Indium-doped crystals: distance to the site's neighbours and substitution energy

For 13 indium-doped crystals, the distance to the site's neighbours and substitution energy given below were obtained from PBEsol calculations carried out in VASP 6.6.1.

| crystal | crystal structure | defect | mean distance to neighbours (Å) | substitution energy (eV) |
|---|---|---|---|---|
| SnPb | R-3m | In-doped, cell of 32 atoms | 3.37 | -0.1 |
| Nb3Ge | Pm-3n | In-doped, cell of 32 atoms | 2.94 | 1.3 |
| ZnCdTeSe | R3m | In-doped, cell of 28 atoms | 2.76 | 1.0 |
| CdSe | zinc blende | In-doped, cell of 32 atoms | 2.70 | 0.6 |
| CdS | I4/mmm | In-doped, +3% biaxial strain in the (001) plane, cell of 32 atoms | 2.69 | -0.3 |
| Si7Ge | R3m | In-doped, cell of 32 atoms | 2.54 | 1.2 |
| CaSi2 | R-3m | In-doped, cell of 24 atoms | 2.53 | 0.8 |
| Si | diamond | In-doped, cell of 54 atoms | 2.51 | 1.4 |
| GeSnO4 | Cmmm | In-doped, cell of 24 atoms | 2.11 | 2.2 |
| AlN | wurtzite | In-doped, cell of 36 atoms | 2.10 | 3.5 |
| GaAlN2 | P3m1 | In-doped, cell of 32 atoms | 2.09 | 1.8 |
| MgZnO2 | P3m1 | In-doped, −1.5% biaxial strain in the (0001) plane, cell of 36 atoms | 2.09 | 3.6 |
| BN | zinc blende | In-doped, cell of 54 atoms | 1.91 | 10.1 |

Among these crystals, In-doped SnPb has the largest distance to the site's neighbours (3.37 Å) and In-doped BN the smallest distance to the site's neighbours (1.91 Å). A larger distance to the site's neighbours is, for most entries, accompanied by a lower substitution energy. This does not apply to every pair. In-doped Nb3Ge has a larger distance to the site's neighbours than In-doped CdS (2.94 Å and 2.69 Å) and nevertheless a higher substitution energy (1.3 eV and -0.3 eV).